Calculated mean nearest-neighbour distances of crystals of space group P4/mmm that contain chlorine

Calculations with PBEsol in GPAW gave the mean nearest-neighbour distances shown here for 11 crystals of space group P4/mmm that contain chlorine. The mean atomic mass derives from the composition alone and was not part of the calculations.

| crystal | mean atomic mass (u) | mean nearest-neighbour distance (Å) |
|---|---|---|
| Li2ICl | 44 | 2.7604 |
| Cs2InBiCl6 | 80 | 2.9283 |
| CsRbPb2Cl6 | 85 | 3.0271 |
| Cs2LiBiCl6 | 69 | 2.8071 |
| CsRbSn2Cl6 | 67 | 2.9722 |
| Cs2Sn2IBr4Cl | 99 | 3.0886 |
| CsKGe2Cl6 | 53 | 2.7879 |
| Cs2NaGaCl6 | 57 | 2.6437 |
| Cs2YAgCl6 | 68 | 2.8176 |
| NaAgICl | 73 | 2.8909 |
| Cs2CdSnCl6 | 71 | 2.8415 |

The table shows a tendency for the mean nearest-neighbour distance to be larger in crystals whose mean atomic mass is higher. Against the trend, Cs2CdSnCl6, although its mean atomic mass (71 u) is higher than that of CsRbSn2Cl6 (67 u), has a mean nearest-neighbour distance of 2.8415 Å, which is smaller than the 2.9722 Å of CsRbSn2Cl6. Across the table, the mean nearest-neighbour distance ranges from 2.6437 Å for Cs2NaGaCl6 to 3.0886 Å for Cs2Sn2IBr4Cl.